This table gives the effective hole mass and band gap of 11 sheets that contain molybdenum. Every value was computed with GLLB-SC using GPAW. Prior to these calculations, r2SCAN was used to relax the structures.

| crystal | hole mass (mₑ) | band gap (eV) |
|---|---|---|
| W3MoSe6S2 | 0.46 | 2.07 |
| W3MoTe2Se6 | 0.48 | 1.84 |
| WMoSe2S2 | 0.48 | 2.13 |
| WMoTeSe3 | 0.53 | 1.89 |
| WMo3Se6S2 | 0.55 | 2.01 |
| MoSeS | 0.57 | 2.07 |
| Mo4TeSe4S3 | 0.60 | 1.96 |
| WMoTe2Se2 | 0.61 | 1.77 |
| Mo2TeSe2S | 0.62 | 1.87 |
| Mo4Te3Se4S | 0.64 | 1.78 |
| Mo2TeSe3 | 0.64 | 1.83 |

Similar band gap need not mean similar effective hole mass: W3MoTe2Se6 (1.84 eV, 0.48 mₑ) and Mo2TeSe3 (1.83 eV, 0.64 mₑ) show this. In general, a larger band gap goes with a smaller effective hole mass in this table. For MoSeS (band gap 2.07 eV, effective hole mass 0.57 mₑ) and W3MoTe2Se6 (band gap 1.84 eV, effective hole mass 0.48 mₑ), the tendency fails: the larger band gap belongs to MoSeS, yet its effective hole mass is larger. Averaged over the 6 crystals that contain tungsten, the effective hole mass is 0.52 mₑ. For the rest, it is 0.61 mₑ.